With PBE in Quantum ESPRESSO, the surface energy, work function and density of states near the Fermi level were calculated for 8 films that contain silicon. The table collects the results.

| crystal | crystal structure | film | surface energy (J/m²) | work function (eV) | DOS within 0.2 eV of the Fermi level (states/eV per atom) |
|---|---|---|---|---|---|
| NbSi2(0001) | P6_222 | 8.8 Å | 2.2 | 4.01 | 0.8 |
| TiSi2(001) | Fddd | 6.4 Å | 1.9 | 3.79 | 0.9 |
| Ni2SiGe(010) | Pmc2_1 | 17.3 Å | 1.9 | 4.31 | 0.4 |
| AlCo2Si2(0001) | P-3m1 | 13.9 Å | 1.6 | 4.96 | 0.3 |
| Pd2Si(10-10) | P-62m | 17.0 Å | 1.4 | 4.67 | 0.2 |
| NiPdSi(110) | half-Heusler | 3.9 Å | 1.3 | 4.93 | 0.5 |
| LaNiSi2(001) | Cmcm | 6.2 Å | 1.3 | 3.75 | 0.8 |
| CoNiSiGe(100) | P2_1 | 4.6 Å | 0.9 | 4.59 | 0.7 |

As a tendency, work function drops as density of states near the Fermi level grows. Entries with a higher density of states near the Fermi level generally show a smaller work function. One exception is TiSi2(001): its density of states near the Fermi level is higher than that of LaNiSi2(001) (0.9 states/eV per atom against 0.8 states/eV per atom), yet its work function is larger, at 3.79 eV against 3.75 eV. The highest density of states near the Fermi level in the table belongs to TiSi2(001), at 0.9 states/eV per atom, and the lowest to Pd2Si(10-10), at 0.2 states/eV per atom.